For 11 point defects in crystals that contain aluminium, the table gives the change in volume per atom, distance to the site's neighbours and maximum gap near the Fermi level. The calculations used PBE+D3(BJ) as implemented in CP2K.

```
crystal     crystal structure                                                             defect  change in volume (%)  mean distance to neighbours (Å)  max. gap near the Fermi level (eV)
AlBN2                    P3m1                      25% C, −1% biaxial strain in the (0001) plane                 2.942                             1.81                               1.836
Al3GaIn2N6               P31m                                         Si-doped, cell of 36 atoms                 0.204                             1.82                               1.336
Al2B3As5                   C2                                                           11.1% Ge                 3.275                             2.43                               0.859
AlP               zinc blende                                         Ge-doped, cell of 32 atoms                 1.081                             2.44                               1.189
GaAlAs2                 P-4m2  Si-doped, +2% biaxial strain in the (001) plane, cell of 32 atoms                -0.242                             2.44                               0.575
Al2GaSb3                 P3m1                                          P-doped, cell of 24 atoms                -2.840                             2.45                               0.242
Al3In2As5                Imm2                                                             10% Ge                 0.308                             2.55                               0.317
Al2SbP                  P-4m2                                         Sn-doped, cell of 32 atoms                 0.091                             2.61                               0.214
AlInAs2                 P-4m2                    25% Cd, +2.4% biaxial strain in the (001) plane                 0.021                             2.63                               0.501
AlIn4As5                I-4m2                                                             25% Mg                -1.273                             2.64                               0.281
AlCuTe2                 I-42d                                         Cd-doped, cell of 32 atoms                 1.057                             2.79                               1.048
```

Crystals with a larger change in volume per atom mostly have a larger maximum gap near the Fermi level as well. Al2B3As5 with 11.1% Ge and Si-doped Al3GaIn2N6 go against this tendency. The change in volume per atom of Al2B3As5 with 11.1% Ge is larger (3.275 % against 0.204 %), yet its maximum gap near the Fermi level is smaller (0.859 eV against 1.336 eV).

AlBN2 with 25% C has the largest maximum gap near the Fermi level, at 1.836 eV, and Sn-doped Al2SbP the smallest, at 0.214 eV. The 5 crystals that contain arsenic have a mean maximum gap near the Fermi level of 0.507 eV. The others have a mean of 0.978 eV.